**Volume per atom and maximum zone-centre phonon frequency without LO shift of crystals of space group R3m**

r2SCAN calculations in the unnamed plane-wave code supplied the volume per atom and maximum zone-centre phonon frequency without LO shift of the 15 crystals of space group R3m in the following table. The column of mean atomic mass derives from the formula alone, not from the calculations.

```
crystal	volume per atom (Å³)	mean atomic mass (u)	max. phonon at Γ, no LO shift (cm⁻¹)
Hg5Te2Se3	31.896	150	168.8
Zn2Cd3Te5	32.521	111	185.1
Cd5Te2S3	29.085	91	286.9
HgSnCO	16.657	87	599.7
LiGaTe2	29.865	83	383.8
GaInSbN	21.674	80	552.0
TaNbMoC2	12.383	79	626.2
Zn2Cd2TeS3	24.483	72	330.8
Ga7Sb2As2P3	23.307	70	365.8
Si2GeSn	24.148	62	439.2
Al7Sb3As4	25.615	61	378.4
Al5SbAsP3	22.633	42	454.3
Al2GaIn2N5	12.613	42	809.1
MgGeN2	11.924	31	841.2
MgO	11.834	20	672.5
```

- The maximum zone-centre phonon frequency without LO shift and the volume per atom broadly run against each other: crystals whose maximum zone-centre phonon frequency without LO shift is higher mostly have a smaller volume per atom.
- LiGaTe2 and Zn2Cd2TeS3 do not fit the pattern. With 383.8 cm⁻¹, LiGaTe2 has a higher maximum zone-centre phonon frequency without LO shift than Zn2Cd2TeS3 with 330.8 cm⁻¹, yet the volume per atom of LiGaTe2 (29.865 Å³) is larger than that of Zn2Cd2TeS3 (24.483 Å³).
- No crystal in the table exceeds Zn2Cd3Te5 in volume per atom (32.521 Å³), and none falls below MgO (11.834 Å³).